Computed outward shift of the neighbours, defect formation energy and maximum shift of a host atom across oxygen vacancies

This table covers 11 oxygen vacancies. It shows outward shift of the neighbours, defect formation energy and maximum shift of a host atom. Each value is a PBEsol result from VASP.

```
crystal	crystal structure	defect	mean outward shift of neighbours (Å)	defect formation energy (eV)	max. shift of a host atom (Å)
Ba2LaTlCu2O7	Pmm2	O vacancy (site 4 of 4), cell of 25 atoms	0.132	2.357	0.647
ZrTi3O8	Cm	O vacancy (site 2 of 8), cell of 35 atoms	0.036	5.659	0.272
HfTiAl4O10	Amm2	O vacancy (next to 3 Al and 1 Ti), cell of 47 atoms	-0.002	6.491	0.074
Mg2ZnO3	Immm	O vacancy (site 2 of 2), +1.5% biaxial strain in the (001) plane, cell of 29 atoms	-0.040	5.500	0.333
MgZnO2	I4_1/amd	O vacancy, cell of 31 atoms	-0.065	5.145	0.429
Zn2Al3InO8	Cm	O vacancy (site 5 of 8), cell of 27 atoms	-0.086	4.305	0.267
TaNb3O8	Cmmm	O vacancy (site 1 of 3), cell of 23 atoms	-0.155	5.805	0.239
ScGa3O6	Cm	O vacancy (next to 1 Ga and 2 Sc), cell of 29 atoms	-0.215	4.850	1.197
NaAs3H2O9	P-1	O vacancy (site 4 of 9), cell of 29 atoms	-0.248	2.592	0.456
YScSi2O7	C2	O vacancy (site 3 of 4), cell of 32 atoms	-0.287	5.640	0.309
BaTiB2O6	R-3	O vacancy, cell of 29 atoms	-0.305	5.975	0.421
```

No clear link between maximum shift of a host atom and outward shift of the neighbours appears here. Compare the two ends. The O vacancy in Ba2LaTlCu2O7 shows the largest outward shift of the neighbours, 0.132 Å. The O vacancy in BaTiB2O6 shows the smallest outward shift of the neighbours, −0.305 Å. The O vacancy in MgZnO2 and the O vacancy in BaTiB2O6 have nearly the same maximum shift of a host atom, 0.429 Å and 0.421 Å. Their outward shift of the neighbours differs clearly: −0.065 Å against −0.305 Å.